## Calculated volume per atom and band gap for crystals that contain oxygen

For 15 crystals that contain oxygen I computed the volume per atom and band gap with PBE in VASP, and the results are collected in the table below. Unlike the other columns, the mean atomic mass is simply worked out from the formula.

| crystal | volume per atom (Å³) | mean atomic mass (u) | band gap (eV) |
|---|---|---|---|
| Na4B2O5 (C2/c) | 11.81 | 17.60 | 3.68 |
| Ca2TiSiO6 (P4/mmm) | 10.54 | 25.21 | 2.19 |
| NaLi3Nb4O12 (R3) | 11.91 | 30.37 | 3.94 |
| CaPtB2O6 (R-3) | 10.98 | 35.28 | 2.20 |
| Zn5CuO6 (Cm) | 12.34 | 40.54 | 0.00 |
| Zr2GeSnO8 (I-42m) | 11.27 | 41.81 | 2.28 |
| NbCu2SbO6 (R-3) | 11.33 | 43.78 | 0.42 |
| ZrGeS3O (Amm2) | 18.97 | 46.01 | 0.00 |
| NbGaCd2O6 (P4/mmm) | 12.32 | 48.34 | 0.00 |
| NaLiTaO2 (P3m1) | 12.85 | 48.58 | 0.00 |
| CaNbCrPbO6 (F-43m) | 12.40 | 48.82 | 0.69 |
| KTaFeBiO6 (P4mm) | 16.40 | 58.09 | 0.00 |
| Nd2Ir2O7 (Fd-3m) | 12.83 | 71.36 | 0.00 |
| Hf3SnPb2O9 (P4/mmm) | 14.27 | 80.84 | 2.18 |
| AuPbOF (P4/nmm) | 16.27 | 109.79 | 0.00 |

As a rough rule in this table, the volume per atom is smaller for crystals whose band gap is larger, although not every pair follows it. This does not hold for Hf3SnPb2O9 and NbGaCd2O6: the band gap of Hf3SnPb2O9 is larger (2.18 eV compared with 0.00 eV), but its volume per atom is larger, 14.27 Å³ against 12.32 Å³. NaLi3Nb4O12 versus Ca2TiSiO6 breaks the pattern too. Although NaLi3Nb4O12 is the one with the larger band gap (3.94 eV, where Ca2TiSiO6 has 2.19 eV), its volume per atom is larger, with 11.91 Å³ for NaLi3Nb4O12 compared with 10.54 Å³ for Ca2TiSiO6. The 3 crystals that contain sodium have a mean band gap of 2.54 eV, against 0.83 eV for the rest. Ca2TiSiO6 and Hf3SnPb2O9 are close in band gap (2.19 eV compared with 2.18 eV) while their volume per atom values, 10.54 Å³ and 14.27 Å³, are well apart.